Here are 13 sheets that contain sulfur together with their density of states near the Fermi level and interlayer binding energy. These values are calculated, not measured: the method is PBE+D3(BJ), and the program is GPAW.

| crystal | form | DOS within 0.2 eV of the Fermi level (states/eV per atom) | binding energy of the two layers (J/m²) |
|---|---|---|---|
| Pt2TeS | parallel, S over Te | 0.518 | 0.5884 |
| Ta2SiS2 | parallel, S over Si | 0.343 | 0.5599 |
| VS2 | parallel, S over a hollow | 0.378 | 0.5543 |
| NbSeS | parallel, Se over Nb | 0.874 | 0.5420 |
| TaSeS | parallel, Se over Ta | 0.770 | 0.5387 |
| Al2CuS4 | turned 180°, S over S | 0.300 | 0.5378 |
| NbS2 | parallel, S over a hollow | 0.849 | 0.5265 |
| TaS2 | turned 180°, S over Ta | 0.748 | 0.5050 |
| ZnAl2S4 | turned 180°, S over S | 0.136 | 0.4879 |
| B2TeS2 | parallel, S over a deeper S | 0.298 | 0.4172 |
| HfTeS | turned 180°, Te over Te | 0.225 | 0.3975 |
| TiSeS | parallel, Se over S | 0.245 | 0.3472 |
| NbSO | turned 180°, O over S | 1.194 | 0.3402 |

Comparing density of states near the Fermi level with interlayer binding energy, we find no clear relation between the two in this table. Al2CuS4 and B2TeS2 are close in density of states near the Fermi level (0.300 states/eV per atom and 0.298 states/eV per atom) and still differ clearly in interlayer binding energy (0.5378 J/m² and 0.4172 J/m²). Among the crystals, 3 contain niobium. Their density of states near the Fermi level averages 0.972 states/eV per atom, and that of the other crystals averages 0.396 states/eV per atom.